**Calculated mean nearest-neighbour distance, band gap and density of crystals that contain copper**

The table lists the mean nearest-neighbour distance, band gap and density of 10 crystals that contain copper, as calculated with HSE06 in VASP. The mean atomic mass in the table is not a result of the calculations but follows from the formula. It should be kept in mind that the possibility of making all of these crystals is not shown by such calculations. Some of them exist only on paper.

<table>
<tr><th>crystal</th><th>mean nearest-neighbour distance (Å)</th><th>mean atomic mass (u)</th><th>band gap (eV)</th><th>density (g/cm³)</th></tr>
<tr><td>Cu2HgSnTe4 (C2)</td><td>2.6481</td><td>119.60</td><td>0.5</td><td>6.5</td></tr>
<tr><td>Cu2HgSnS4 (I-42m)</td><td>2.3772</td><td>71.83</td><td>0.8</td><td>5.5</td></tr>
<tr><td>BeCu2GeTe2Se2 (C2)</td><td>2.3731</td><td>77.73</td><td>0.9</td><td>5.6</td></tr>
<tr><td>CuInS2 (I-42d)</td><td>2.3763</td><td>60.62</td><td>1.3</td><td>4.7</td></tr>
<tr><td>Zn2AlCuTe4 (Ama2)</td><td>2.5976</td><td>91.46</td><td>1.5</td><td>5.4</td></tr>
<tr><td>AlCuTe2 (P-4m2)</td><td>2.6041</td><td>86.43</td><td>1.6</td><td>5.2</td></tr>
<tr><td>CuBiO2 (R-3m)</td><td>1.9642</td><td>76.13</td><td>1.7</td><td>7.4</td></tr>
<tr><td>SrCu2O2 (I4_1/amd)</td><td>1.9680</td><td>49.34</td><td>3.3</td><td>5.5</td></tr>
<tr><td>Sc2CuAgO4 (P2/m)</td><td>1.9870</td><td>40.67</td><td>3.5</td><td>5.0</td></tr>
<tr><td>Sc4Cu3AgO8 (R-3m)</td><td>1.9428</td><td>37.90</td><td>3.6</td><td>4.8</td></tr>
</table>

For Cu2HgSnTe4 a mean nearest-neighbour distance of 2.6481 Å was obtained, the largest in the set, and for Sc4Cu3AgO8 one of 1.9428 Å, the smallest. Crystals with a higher mean atomic mass tend to have a larger mean nearest-neighbour distance as well. Against the trend, a higher mean atomic mass is found for BeCu2GeTe2Se2 than for Cu2HgSnS4 (77.73 u and 71.83 u), whereas the mean nearest-neighbour distance of BeCu2GeTe2Se2 is smaller: 2.3731 Å, compared with 2.3772 Å. A further exception is found for CuBiO2 and CuInS2: the mean atomic mass of CuBiO2 is higher (76.13 u against 60.62 u), yet its mean nearest-neighbour distance is smaller (1.9642 Å against 2.3763 Å).